For 8 crystals of two elements, the Fermi velocity and density of states near the Fermi level given below were calculated with LDA (VWN) using FLEUR. The calculations use structures relaxed earlier with PBEsol. The mean atomic mass is not a calculated result but follows from the chemical formula.

<table>
<tr><th>crystal</th><th>mean Fermi velocity (×10⁵ m/s)</th><th>DOS within 0.2 eV of the Fermi level (states/eV per atom)</th><th>mean atomic mass (u)</th></tr>
<tr><td>NaCu2 (P6/mmm)</td><td>10.084</td><td>0.271</td><td>50.03</td></tr>
<tr><td>InAs (NiAs type)</td><td>7.780</td><td>0.405</td><td>94.87</td></tr>
<tr><td>RhAs (NiAs type)</td><td>5.891</td><td>0.587</td><td>88.92</td></tr>
<tr><td>RuMo (WC type)</td><td>5.135</td><td>0.895</td><td>98.51</td></tr>
<tr><td>CoCu (P-3m1)</td><td>4.154</td><td>0.634</td><td>61.24</td></tr>
<tr><td>MnAl3 (Cu3Au type)</td><td>4.035</td><td>0.574</td><td>33.97</td></tr>
<tr><td>FeCo (Cmmm)</td><td>3.206</td><td>1.024</td><td>57.39</td></tr>
<tr><td>FeCo3 (Pmmm)</td><td>2.717</td><td>1.165</td><td>58.16</td></tr>
</table>

A higher density of states near the Fermi level tends to go with a lower Fermi velocity. Although the density of states near the Fermi level of RuMo is higher than that of MnAl3 (0.895 states/eV per atom against 0.574 states/eV per atom), its Fermi velocity is higher (5.135 ×10⁵ m/s against 4.035 ×10⁵ m/s).